**Crystals that contain carbon: Young's modulus, elastic constant C13 and elastic constant C44**

The table below lists the Young's modulus, elastic constant C13 and elastic constant C44 of 11 crystals that contain carbon, all calculated with GFN1-xTB in tblite 0.8.0.

```
crystal	structure	Young's modulus (GPa)	C13 (GPa)	C44 (GPa)
Ge3C	R3m	79	60.3	38
Si3Ge3SnC	P3m1	87	52.3	28
Ge5PbC6	P3m1	236	69.1	79
TiSi3C4	R3m	239	99.4	65
Si9SnC2	P3	138	62.5	40
Si3GeC4	P3m1	314	81.3	108
VSi5C6	P-4m2	247	118.6	103
Ge3C	P-6m2	51	51.2	24
SiC5	P-3m1	657	163.6	235
Ge7C5	R3	183	48.5	53
Ti4MoC5	R-3m	325	152.3	131
```

Crystals with a higher elastic constant C44 tend to have a higher Young's modulus as well, though the rule is not without exceptions. The tendency does not hold for Ge3C (R3m) and Si3Ge3SnC. Here the crystal with the higher elastic constant C44, Ge3C (R3m) (38 GPa against 28 GPa), has the lower Young's modulus: 79 GPa against 87 GPa.

Averaged over the 6 crystals that contain germanium, the Young's modulus comes to 158 GPa, compared with 321 GPa for the rest. The Young's modulus spans a range from 51 GPa for Ge3C (P-6m2) up to 657 GPa for SiC5.